### Results for crystals with the half-Heusler structure, Fermi velocity and mean nearest-neighbour distance

What follows is a table of Fermi velocity and mean nearest-neighbour distance for 17 crystals with the half-Heusler structure, computed with PBE in CP2K. The column for mean atomic mass doesn't depend on the calculations at all, only on the formula.

```
crystal  mean Fermi velocity (×10⁵ m/s)  mean atomic mass (u)  mean nearest-neighbour distance (Å)
YInPd                             2.605                   103                                 2.90
HfZnSb                            3.232                   122                                 2.89
HfRhSb                            1.919                   134                                 2.78
CdCuSb                            8.478                    99                                 2.78
MgPtSb                            7.663                   114                                 2.77
HfRuSb                            4.121                   134                                 2.76
HfCoSb                            1.472                   120                                 2.72
MnPtSb                            6.639                   124                                 2.72
MnPdSb                            7.518                    94                                 2.71
MnPtAs                            6.198                   108                                 2.61
MnNiSb                            7.184                    78                                 2.58
VPtSi                             1.566                    91                                 2.52
GaCuSi                            9.136                    54                                 2.52
HfFeSe                            2.111                   104                                 2.51
AlCuIr                            4.781                    94                                 2.47
AlNiCu                            6.861                    50                                 2.41
CoNiSi                            1.927                    49                                 2.33
```

The largest mean nearest-neighbour distance in the table belongs to YInPd at 2.90 Å, and the smallest to CoNiSi at 2.33 Å. There is a tendency for mean nearest-neighbour distance and mean atomic mass to rise together: where the mean nearest-neighbour distance is larger, the mean atomic mass is usually higher too. Compare YInPd with MnPtSb: YInPd has the larger mean nearest-neighbour distance, 2.90 Å against 2.72 Å, while its mean atomic mass of 103 u is lower than the 124 u of MnPtSb. In the series MnNiSb 2.58 Å, MnPdSb 2.71 Å, MnPtSb 2.72 Å, each step down the group increases the mean nearest-neighbour distance.